Calculated elastic constant C12 and shear modulus of crystals of four elements

The table lists the elastic constant C12 and shear modulus of 10 crystals of four elements, calculated with PET-OMAD-S in UPET 0.3.1.

```
crystal             C12 (GPa)  shear modulus (GPa)
TiTa2NbC4 (R3m)         159.4               155.53
Hf4TiTa5Si6 (P3)        142.9                77.13
ScAl2InN4 (P4mm)         51.3                58.14
AlCdPS (R3m)             48.8                29.60
Cd6TeSe2S3 (P31m)        45.0                14.65
Li4AlAu2Pb (R3m)         39.3                21.27
In8Sb4AsP3 (P3m1)        38.6                21.27
SrHf2W2S6 (P4/mmm)       36.4                43.23
AlGaBiAs (R3m)           30.2                23.21
Ge4SnTe2S3 (R3m)         27.0                18.16
```

A higher shear modulus mostly goes with a higher elastic constant C12. An exception is seen for AlGaBiAs and Cd6TeSe2S3: AlGaBiAs has the higher shear modulus of the two (23.21 GPa against 14.65 GPa), yet its elastic constant C12 is lower (30.2 GPa against 45.0 GPa).